**Calculated values of onset of strong absorption and reflectance at 589 nm for crystals of space group P4mm**

The table lists the onset of strong absorption and reflectance at 589 nm of 6 crystals of space group P4mm, calculated with r2SCAN in VASP. The values of mean atomic mass were taken from the formulas and were not part of the computed results.

<table>
<tr><th>crystal</th><th>onset of absorption above 10 per μm (eV)</th><th>reflectance at 589 nm (%)</th><th>mean atomic mass (u)</th></tr>
<tr><td>TiSnO3</td><td>2.65</td><td>23</td><td>43</td></tr>
<tr><td>AgNbO3</td><td>3.05</td><td>22</td><td>50</td></tr>
<tr><td>BaTi2PbO6</td><td>3.38</td><td>21</td><td>54</td></tr>
<tr><td>BaTiO3</td><td>3.18</td><td>19</td><td>47</td></tr>
<tr><td>NaNbO3</td><td>3.89</td><td>16</td><td>33</td></tr>
<tr><td>LiNbO3</td><td>4.20</td><td>14</td><td>30</td></tr>
</table>

In most cases, a higher onset of strong absorption was accompanied by a lower reflectance at 589 nm. For BaTi2PbO6 and BaTiO3, the relation was reversed: BaTi2PbO6 had the higher onset of strong absorption (3.38 eV, compared with 3.18 eV), yet its reflectance at 589 nm (21 %) was higher than that of BaTiO3 (19 %). The reflectance at 589 nm ranged from 14 % for LiNbO3 to 23 % for TiSnO3.